We calculated density and volume per atom for 9 crystals with the antifluorite structure that contain ruthenium. The runs used PBE in the unnamed code. Results are in the table. Note on the mass column: it is taken from the formula and was not calculated.

```
crystal,density (g/cm³),volume per atom (Å³),mean atomic mass (u)
Co2Ru,8.55,14.18,73
Ru2Sb,9.65,18.57,108
Ru2C,10.13,11.70,71
Ni2Ru,8.34,14.50,73
Ru2S,9.22,14.06,78
Fe2Ru,8.52,13.83,71
Ta2Ru,13.13,19.52,154
Ag2Ru,8.82,19.89,106
Ru2Mo,9.73,16.96,99
```

The trend is positive. Crystals whose mean atomic mass is higher usually show a larger volume per atom. Ru2S and Ni2Ru do not fit. With 78 u against 73 u, Ru2S has the higher mean atomic mass. Its volume per atom, 14.06 Å³, is nonetheless smaller than that of Ni2Ru, 14.50 Å³. The volume per atom of Ag2Ru is the largest in the set (19.89 Å³). The volume per atom of Ru2C is the smallest (11.70 Å³). With PBE, volumes are usually a little larger than measured. This makes the densities a little too low.